### Calculated values for films that contain strontium: ionisation energy, mean nearest-neighbour distance and minimum direct gap

The table that follows gives calculated values of ionisation energy, mean nearest-neighbour distance and minimum direct gap for 6 films that contain strontium. All calculations were run in SIESTA 5.4.2 with WC.

| crystal | crystal structure | film | ionisation energy (eV) | mean nearest-neighbour distance (Å) | minimum direct gap (eV) |
|---|---|---|---|---|---|
| SrTe(110) | rock salt | 7.1 Å | 3.397 | 3.256 | 1.07 |
| SrCuSb(11-20) | P6_3/mmc | 8.9 Å | 3.499 | 2.755 | 0.96 |
| Sr2PbSe3(001) | – | 9 Å, Sr at the surface | 4.046 | 3.043 | 1.29 |
| BaSrTe2(110) | – | 10 Å, Sr at the surface | 4.052 | 3.272 | 2.09 |
| Sr2SnO4(110) | Cmce | 7.8 Å | 4.874 | 2.129 | 2.47 |
| SrF2(311) | fluorite | 10.6 Å | 6.496 | 2.363 | 5.83 |

At the upper end of the minimum direct gap values stands SrF2(311) with 5.83 eV. The lower end is held by SrCuSb(11-20), with 0.96 eV. The table shows a general tendency for the ionisation energy to rise with the minimum direct gap, even if individual crystals depart from it. Counter to this trend, the minimum direct gap of SrTe(110) (1.07 eV) is larger than that of SrCuSb(11-20) (0.96 eV), and yet the ionisation energy of SrTe(110) (3.397 eV) is lower than that of SrCuSb(11-20) (3.499 eV).